# Calculated band gap and effective hole mass of crystals that contain tin

The following table gives the band gap and effective hole mass for 14 crystals that contain tin. Every entry is the result of an r2SCAN calculation performed with VASP.

\begin{tabular}{lrrr}
\hline
crystal & structure & band gap (eV) & hole mass (mₑ) \\
\hline
Ba3ZrSn2O9 & P4/mmm & 2.226 & 1.818 \\
ZrGe2SnO6 & Pm & 2.703 & 1.185 \\
SiSn3O8 & Cmmm & 2.068 & 1.545 \\
GeSnO4 & P2\_1/c & 1.848 & 1.441 \\
HfSnS4 & P-4m2 & 1.469 & 0.749 \\
Sc2SnPbO6 & R3 & 2.787 & 2.733 \\
Sr3Sn2O7 & I4/mmm & 2.975 & 1.327 \\
Mg2Cd3Sn3O8 & C2 & 1.045 & 0.923 \\
CsSnIBrCl & P4/mmm & 0.408 & 0.049 \\
Li2CdSnS4 & Pmn2\_1 & 2.497 & 0.711 \\
ZnSnAsP & I2\_12\_12\_1 & 0.755 & 0.138 \\
SnP2H5CI3 & Amm2 & 1.262 & 0.773 \\
MnTl4SnF12 & R-3m & 2.814 & 2.144 \\
Ag3SnP7 & P2\_1/m & 0.720 & 0.572 \\
\hline
\end{tabular}

No crystal in the table exceeds Sr3Sn2O7 in band gap (2.975 eV), and none falls below CsSnIBrCl (0.408 eV). A larger effective hole mass goes, in most cases, with a larger band gap. I note an exception in Ba3ZrSn2O9 and Sr3Sn2O7. Although Ba3ZrSn2O9 has a larger effective hole mass (1.818 mₑ) than Sr3Sn2O7 (1.327 mₑ), its band gap of 2.226 eV is smaller than the 2.975 eV found for Sr3Sn2O7. I have separated the 3 crystals that contain phosphorus from the rest. Their mean band gap is 0.912 eV, against 2.076 eV for the others. Calculations of this kind do not show whether all of these crystals can be made, and some of them exist only on paper.